### Computed formation energy and minimum direct gap of crystals of three elements

The table below lists the formation energy and minimum direct gap of 13 crystals of three elements, calculated with PBEsol in VASP.

| crystal | structure | formation energy (eV/atom) | minimum direct gap (eV) |
|---|---|---|---|
| GaInN2 | P-4m2 | −0.27 | 0.29 |
| TlCu7O4 | P2/m | −0.42 | 0.55 |
| Zn5Te2Se3 | Imm2 | −0.54 | 0.77 |
| Zn5Se2S3 | C2 | −0.75 | 1.71 |
| RbAuCl4 | P2_1/c | −0.98 | 1.43 |
| NaLaTe2 | R-3m | −1.36 | 2.08 |
| MgCdCl4 | I-4 | −1.42 | 4.00 |
| CaSeO4 | I4_1/a | −1.74 | 3.43 |
| SbPO4 | P2_1/m | −1.96 | 3.74 |
| ZrMoO5 | Pm | −2.56 | 1.12 |
| ZrMnO3 | R3c | −2.60 | 1.78 |
| KScO2 | R-3m | −2.86 | 4.07 |
| Mg2SiO4 | spinel | −2.88 | 4.93 |

With −0.27 eV/atom, the formation energy of GaInN2 is the highest in this table. The formation energy of Mg2SiO4, −2.88 eV/atom, is the lowest. If you compare the minimum direct gap and the formation energy column, you will see that a larger minimum direct gap mostly goes with a lower formation energy.

NaLaTe2 and ZrMoO5 go against this tendency. The minimum direct gap is 2.08 eV for NaLaTe2 and 1.12 eV for ZrMoO5, so it is larger for NaLaTe2, but the formation energy of NaLaTe2 is higher: −1.36 eV/atom compared with −2.56 eV/atom. Averaged over the 7 crystals that contain oxygen, the formation energy comes to −2.15 eV/atom. The other crystals average −0.89 eV/atom. The minimum direct gap is practically the same for MgCdCl4 (4.00 eV) and for KScO2 (4.07 eV). Even so, the formation energy of MgCdCl4 is −1.42 eV/atom and that of KScO2 is −2.86 eV/atom.